Using PySCF 2.15.1 and PBEsol, I worked out the densities of states near the Fermi level of 15 crystals that contain ruthenium. The results are gathered in the table. The geometries were relaxed beforehand, using PBE. No calculation lies behind the mean atomic mass. The formula fixes it.

| crystal | mean atomic mass (u) | DOS within 0.2 eV of the Fermi level (states/eV per atom) |
|---|---|---|
| TaAlRu2 (Heusler) | 102.5 | 0.031 |
| TaAlRu2 (P4/mmm) | 102.5 | 0.235 |
| TiRu (CsCl type) | 74.5 | 0.245 |
| Ba2VRuO6 (P4/mmm) | 52.3 | 0.376 |
| CoNiRuSi6 (P3m1) | 43.0 | 0.377 |
| CaRuSO2 (P4/mmm) | 41.0 | 0.526 |
| TaAlCoRu (P4mm) | 92.0 | 0.550 |
| RuSi (NiAs type) | 64.6 | 0.551 |
| CaRuTeO2 (P4/mmm) | 60.1 | 0.634 |
| ZrRuN2 (P-6m2) | 55.1 | 0.724 |
| AlRu (CsCl type) | 64.0 | 0.794 |
| NiPtRu2 (P-6m2) | 114.0 | 1.340 |
| TaPtRu2 (Heusler) | 144.5 | 1.359 |
| NiRu2Mo (P-6m2) | 89.2 | 1.414 |
| RuMo (CsCl type) | 98.5 | 1.986 |

The density of states near the Fermi level tells me little about the mean atomic mass here. The two do not seem to be related in any clear way.